Arsenic-doped crystals that contain oxygen: density of states near the Fermi level and change in volume per atom

For 8 arsenic-doped crystals that contain oxygen, the density of states near the Fermi level and change in volume per atom were computed at the r2SCAN level with the unnamed code. The results are collected in the table.

| crystal | crystal structure | defect | DOS within 0.4 eV of the Fermi level (states/eV per atom) | change in volume (%) |
|---|---|---|---|---|
| IrO2 | P4_2/mnm | As-doped, cell of 24 atoms | 0.461 | 5.62 |
| NaFeO2 | R-3m | As-doped, cell of 28 atoms | 0.190 | 5.46 |
| CdO | rock salt | As-doped, cell of 32 atoms | 0.229 | 4.46 |
| La3SnO3 | C2/m | As-doped, cell of 28 atoms | 0.192 | 3.62 |
| MgCu2O3 | Pmmn | As-doped, cell of 48 atoms | 0.350 | 3.61 |
| PaSO | half-Heusler | As-doped, cell of 24 atoms | 1.400 | 2.09 |
| RuO2 | P4_2/mnm | As-doped, cell of 24 atoms | 0.544 | -1.05 |
| CsTe2O6 | R-3m | As-doped, cell of 36 atoms | 0.070 | -3.63 |

The change in volume per atom and the density of states near the Fermi level do not appear to be related in any clear way here. Among the crystals listed, As-doped IrO2 has the largest change in volume per atom, at 5.62 %, and As-doped CsTe2O6 the smallest, at -3.63 %.